We calculated the elastic constant C13 and bulk modulus of 13 crystals that contain nitrogen with GFN1-xTB in tblite 0.8.0. The results are collected in the table below.

```
crystal    structure  C13 (GPa)  bulk modulus (GPa)
B3PN2            R32         11                  62
In4P3N           R3m         44                  65
In6P5N          P31m         43                  67
ScIn5N6         P31m         48                  80
ScIn6BN8       P-42m         79                  98
ScGa5N6           R3         61                 102
FeB3N4         P-6m2          7                 125
GaB3As2N2       P3m1         65                 161
Ti4MoN3     P6_3/mmc        130                 189
HfTi3CN3         R3m        133                 214
Ti3CN2         P-3m1        166                 245
Ti5C2N3         R-3m        165                 247
B3PN2          I-4m2        151                 277
```

The elastic constant C13 and the bulk modulus tend to rise together: a higher elastic constant C13 usually goes with a higher bulk modulus. The tendency does not hold for In4P3N and FeB3N4. For In4P3N, the elastic constant C13 is 44 GPa and the bulk modulus is 65 GPa. For FeB3N4, they are 7 GPa and 125 GPa. So In4P3N has the higher elastic constant C13 but the lower bulk modulus.